### The density of states near the Fermi level and Fermi velocity of crystals of space group Cmmm

For 12 crystals of space group Cmmm, we calculated the density of states near the Fermi level and Fermi velocity with PBE, using FLEUR MaX-R8.1. The results are collected in the table below. The crystal structures had been relaxed with PBEsol before these calculations. The mean atomic mass needs no calculation beyond the formula of each crystal.

| crystal | DOS within 0.2 eV of the Fermi level (states/eV per atom) | mean atomic mass (u) | mean Fermi velocity (×10⁵ m/s) |
|---|---|---|---|
| TaSi | 0.4 | 104.52 | 8.373 |
| NbMo | 0.6 | 94.43 | 7.831 |
| TaMo | 0.7 | 138.45 | 6.983 |
| AgMo3 | 0.7 | 98.93 | 5.913 |
| TiW3 | 0.8 | 149.85 | 4.751 |
| TiTaSi2 | 0.5 | 71.25 | 4.645 |
| TiNbGe2 | 0.5 | 71.51 | 4.195 |
| TiW | 1.3 | 115.85 | 4.140 |
| TiNbMo2 | 1.0 | 83.17 | 3.949 |
| HfTa3 | 1.5 | 180.33 | 3.762 |
| Fe2CoCu | 0.8 | 58.54 | 3.072 |
| Fe2CoPt | 0.9 | 91.43 | 3.051 |

Looking at the density of states near the Fermi level, the largest value belongs to HfTa3 (1.5 states/eV per atom) and the smallest to TaSi (0.4 states/eV per atom). As a rule, though not a strict one, the density of states near the Fermi level decreases as the Fermi velocity increases. One exception is given by TaMo and TiTaSi2: the Fermi velocity is higher for TaMo (6.983 ×10⁵ m/s) than for TiTaSi2 (4.645 ×10⁵ m/s), while the density of states near the Fermi level is higher for TaMo (0.7 states/eV per atom) than for TiTaSi2 (0.5 states/eV per atom). Although their Fermi velocity is nearly identical, 4.195 ×10⁵ m/s for TiNbGe2 and 4.140 ×10⁵ m/s for TiW, the two differ clearly in density of states near the Fermi level, with 0.5 states/eV per atom and 1.3 states/eV per atom.